This table covers 8 crystals that contain beryllium. For each, the effective hole mass and band gap were computed with PBEsol+D3(BJ). GPAW 26.7.0 was used. The crystal structures were relaxed beforehand with PBEsol. This is a different method.

```
crystal,hole mass (mₑ),band gap (eV)
BeCdSeS (P3m1),0.34,0.95
ZnBeS2 (P3m1),0.54,3.08
ZnBeCdTe3 (P3m1),0.25,1.17
CaBeSeS (P3m1),1.11,1.51
LiBeSb (P4/nmm),0.22,0.69
MgZn2BeTe4 (P3m1),0.31,1.63
Be4SeS3 (P-43m),0.41,3.75
MgBeCd2Te4 (P3m1),0.29,1.19
```

Of all entries, the band gap of Be4SeS3 is largest (3.75 eV). That of LiBeSb is smallest (0.69 eV). On the whole, the effective hole mass is larger in crystals whose band gap is larger. The trend is not without exceptions. One exception is Be4SeS3 compared with CaBeSeS: Be4SeS3 has the larger band gap of the two (3.75 eV against 1.51 eV), yet its effective hole mass is smaller (0.41 mₑ against 1.11 mₑ). Of these crystals, 4 contain sulfur. Their mean band gap is 2.32 eV. For the others, it is 1.17 eV. With PBEsol+D3(BJ), band gaps usually come out smaller than measured values.